For 9 crystals of space group P6_3/mmc that contain palladium, we calculated the density, formation energy and mean nearest-neighbour distance with r2SCAN, running the unnamed code. Here is what came out. The mean atomic mass is given by the formula of each crystal and is not an output of the calculations.

\begin{tabular}{lrrrr}
\hline
crystal & density (g/cm³) & mean atomic mass (u) & formation energy (eV/atom) & mean nearest-neighbour distance (Å) \\
\hline
BaPdO3 & 6.5 & 58.35 & -1.6417 & 2.1816 \\
SrPdP & 5.7 & 75.00 & -1.1265 & 2.6807 \\
HfPd3 & 13.1 & 124.44 & -0.8876 & 2.7949 \\
Cu3Pd & 10.0 & 74.26 & -0.0953 & 2.5587 \\
In3Pd & 7.4 & 112.72 & -0.1694 & 2.7308 \\
Ag3Pd & 10.7 & 107.51 & -0.0687 & 2.8446 \\
BaPdSe3 & 6.1 & 96.13 & -1.0561 & 2.7173 \\
BaPdS3 & 4.8 & 67.99 & -1.1190 & 2.5882 \\
SrPdAs & 6.3 & 89.65 & -1.0897 & 2.7601 \\
\hline
\end{tabular}

Ag3Pd comes out on top for formation energy with −0.0687 eV/atom, while BaPdO3 sits at the bottom with −1.6417 eV/atom. On the whole, the formation energy follows the density upward, although some crystals may not fit the trend. A case that breaks the pattern is BaPdO3 next to BaPdSe3. Its density is higher, 6.5 g/cm³ compared with 6.1 g/cm³, and still its formation energy is lower, −1.6417 eV/atom compared with −1.0561 eV/atom. If we take only the 3 crystals that contain barium, their mean formation energy is −1.2723 eV/atom, while the rest of the table averages −0.5729 eV/atom.